### Table of volume per atom and density for crystals that contain tin

Below are calculated volume per atom and density for 10 crystals that contain tin. Method: PBE, program: VASP 6.6.1. Mean atomic mass comes from the formula alone, not from the calculations.

```
crystal   structure  mean atomic mass (u)  volume per atom (Å³)  density (g/cm³)
Ca2Sn2N       P-3m1                    66                  23.8            4.628
Sn2TeO2      P6/mmm                    79                  22.8            5.778
Hf2SnS2      I4/mmm                   108                  21.1            8.492
SiGe3Sn2     I4/mmm                    81                  26.8            4.990
Sn3Se2       P4/nmm                   103                  27.2            6.270
SnSe5         P-6m2                    86                  24.4            5.832
Ge4Sn          I4/m                    82                  21.3            6.378
GeSn2         P-3m1                   103                  32.3            5.312
SnBi2O5        Cmcm                    77                  17.4            7.348
Si2Sn5       P6/mmm                    93                  48.0            3.208
```

On the whole, density goes down as volume per atom goes up: where the volume per atom is larger, the density tends to be lower. Compare Sn3Se2 and Ca2Sn2N: Sn3Se2 has a volume per atom of 27.2 Å³ and Ca2Sn2N one of 23.8 Å³, so Sn3Se2 has the larger volume per atom. Its density is higher, though: 6.270 g/cm³ for Sn3Se2, 4.628 g/cm³ for Ca2Sn2N.

Although Sn3Se2 has more room per atom, it is denser than Ca2Sn2N, because its atoms are heavier on average (103 u versus 66 u). Density is the mean atomic mass divided by the volume per atom, so this accounts for the difference. With volume per atom values of 21.1 Å³ and 21.3 Å³, Hf2SnS2 and Ge4Sn are almost level. Their density is not, at 8.492 g/cm³ for Hf2SnS2 and 6.378 g/cm³ for Ge4Sn.